Crystals of space group Cmmm and their mean nearest-neighbour distance and formation energy

For 12 crystals of space group Cmmm, the mean nearest-neighbour distance and formation energy were calculated with PBE using VASP 6.6.1 and are given below.

<table>
<tr><th>crystal</th><th>mean nearest-neighbour distance (Å)</th><th>formation energy (eV/atom)</th></tr>
<tr><td>RuPbO4</td><td>2.025</td><td>−0.87</td></tr>
<tr><td>TaV3O8</td><td>1.957</td><td>−2.51</td></tr>
<tr><td>ZrTiGe2</td><td>2.670</td><td>−0.52</td></tr>
<tr><td>Mg3ZnSe4</td><td>2.706</td><td>−1.02</td></tr>
<tr><td>Ba3HfSn2O9</td><td>2.264</td><td>−2.59</td></tr>
<tr><td>BaHfInGe2</td><td>2.845</td><td>−0.32</td></tr>
<tr><td>Mg3ZnS4</td><td>2.586</td><td>−1.19</td></tr>
<tr><td>Zr3NbN4</td><td>2.271</td><td>−1.57</td></tr>
<tr><td>Mg3ZnO4</td><td>2.122</td><td>−2.37</td></tr>
<tr><td>NbPSe4</td><td>2.553</td><td>−0.18</td></tr>
<tr><td>Mg3Sn</td><td>3.166</td><td>−0.09</td></tr>
<tr><td>Hf3TiO8</td><td>2.149</td><td>−3.28</td></tr>
</table>

- A higher formation energy is in general accompanied by a larger mean nearest-neighbour distance.
- The tendency is not followed by RuPbO4 and Ba3HfSn2O9. Although the formation energy of RuPbO4 is higher (−0.87 eV/atom against −2.59 eV/atom), its mean nearest-neighbour distance is smaller than that of Ba3HfSn2O9 (2.025 Å against 2.264 Å).
- A further exception is formed by NbPSe4 and Mg3ZnSe4: NbPSe4 has the higher formation energy of the two (−0.18 eV/atom against −1.02 eV/atom), yet its mean nearest-neighbour distance is smaller than that of Mg3ZnSe4 (2.553 Å against 2.706 Å).